### Point defects in crystals that contain tin: distance to the site's neighbours, maximum atomic spin moment and change in volume per atom

For 7 point defects in crystals that contain tin, the distance to the site's neighbours, maximum atomic spin moment and change in volume per atom given here were calculated with PBEsol, using the unnamed code.

```
crystal     crystal structure                      defect  mean distance to neighbours (Å)  max. spin moment of an atom (μB)  change in volume (%)
Si3SnO8                  Immm  Bi-doped, cell of 48 atoms                           2.1106                               0.1                   2.0
Cu3Sn                P6_3/mmc                    8.33% Mn                           2.6967                               3.2                   0.6
InAuPd2Sn                P3m1  Fe-doped, cell of 30 atoms                           2.7612                               1.9                  −0.8
Cu2ZnSnS4               I-42m  Cr-doped, cell of 40 atoms                           2.3156                               3.1                   0.2
Si2Ge3SnN8                 Pm   C-doped, cell of 28 atoms                           1.8892                               0.4                   1.3
SnO2                 I4_1/amd   P-doped, cell of 30 atoms                           2.4427                               0.4                   3.9
SnSiO4                   Cmmm                     6.25% N                           2.0516                               0.6                   0.9
```

The change in volume per atom ranges from −0.8 % for Fe-doped InAuPd2Sn to 3.9 % for P-doped SnO2. The maximum atomic spin moment and the change in volume per atom tend to move in opposite directions: where the maximum atomic spin moment is larger, the change in volume per atom is mostly smaller. An exception is Cu3Sn with 8.33% Mn compared with Fe-doped InAuPd2Sn: its maximum atomic spin moment is larger, 3.2 μB against 1.9 μB, yet its change in volume per atom, 0.6 %, is larger than the −0.8 % of Fe-doped InAuPd2Sn. The 3 crystals that contain oxygen have a mean change in volume per atom of 2.3 %, against 0.3 % for the remaining entries.